The following table contains calculated values of the minimum direct gap, lattice parameter a and lattice parameter b for 9 crystals of space group Pmm2. The calculations were carried out in GPAW with SCAN.

| crystal | minimum direct gap (eV) | a (Å) | b (Å) |
|---|---|---|---|
| AlInAsP | 1.512 | 4.0642 | 4.0880 |
| AlGa5As4P2 | 1.436 | 3.9665 | 3.9667 |
| YAgTeS | 0.901 | 4.4080 | 5.1087 |
| Al3InSb2As2 | 0.698 | 4.2354 | 4.2568 |
| Al3BSb2As2 | 0.261 | 3.9933 | 4.0064 |
| ScAgTeS | 0.689 | 4.2786 | 4.7791 |
| GaInAsP | 0.633 | 4.0655 | 4.0840 |
| GaBAsP | 0.661 | 3.5482 | 3.5969 |
| AlGaAsP | 1.762 | 3.9447 | 3.9397 |

The smallest lattice parameter a is obtained for GaBAsP, with 3.5482 Å, and the largest for YAgTeS, with 4.4080 Å. Crystals with a larger lattice parameter a mostly have a larger lattice parameter b as well. GaInAsP and AlInAsP run against this tendency. Although GaInAsP has the larger lattice parameter a (4.0655 Å, compared with 4.0642 Å for AlInAsP), its lattice parameter b of 4.0840 Å is smaller than the 4.0880 Å of AlInAsP. Taken together, the 4 crystals that contain gallium give a mean lattice parameter a of 3.8812 Å, the remaining ones a mean of 4.1959 Å.

Some of the crystals considered here exist only on paper, and calculations of this kind give no indication of whether all of them can be made.